The values of shear modulus and density below were calculated, not measured. They cover 11 crystals of space group Cmmm and were obtained with PBEsol in SIESTA 5.4.2.

| crystal | shear modulus (GPa) | density (g/cm³) |
|---|---|---|
| Cs2Pb2I3Br3 | 7 | 4.8 |
| Mg2InSn | 17 | 5.1 |
| Mg3Sn | 24 | 3.5 |
| Sr4MgZnN4 | 37 | 4.3 |
| MgZnF4 | 39 | 4.0 |
| LaAl2Ni | 45 | 5.3 |
| AgPd3 | 56 | 11.8 |
| YTaO4 | 78 | 7.0 |
| TaMo | 86 | 14.0 |
| ScTaO4 | 95 | 6.8 |
| SnSiO4 | 121 | 5.8 |

- On the whole, the density follows the shear modulus upward.
- The tendency does not hold for MgZnF4 and Mg2InSn. MgZnF4 has a higher shear modulus (39 GPa vs. 17 GPa). Its density is nonetheless lower (4.0 g/cm³ vs. 5.1 g/cm³).
- The highest shear modulus belongs to SnSiO4. The lowest belongs to Cs2Pb2I3Br3.
- For the 3 crystals that contain oxygen, the mean shear modulus is 98 GPa. For the rest it is 39 GPa.